Using PBE within CP2K 2026.2, we calculated the mean nearest-neighbour distance and band gap of 6 crystals of space group P-1. The results are collected in the table. Calculations of this sort leave open whether all the crystals can be produced, as some of them have not been realised beyond theory.

```
crystal	mean nearest-neighbour distance (Å)	band gap (eV)
Ba2NaCu2AgO4	2.08	1.5
Zn2Al3	2.77	0.0
Ba3Ge2B6O16	1.62	4.0
K4SnO4	2.32	2.3
TaNbMo2As4	2.56	0.0
WMo3	2.73	0.0
```

- Averaged over the 3 crystals that contain oxygen, the band gap is 2.6 eV. The other crystals average 0.0 eV.
- With some exceptions, the crystals with a larger band gap show a smaller mean nearest-neighbour distance.
- One departure from the trend concerns K4SnO4 and Ba2NaCu2AgO4: the band gap of K4SnO4 is larger (2.3 eV versus 1.5 eV), yet its mean nearest-neighbour distance (2.32 Å) is larger than that of Ba2NaCu2AgO4 (2.08 Å).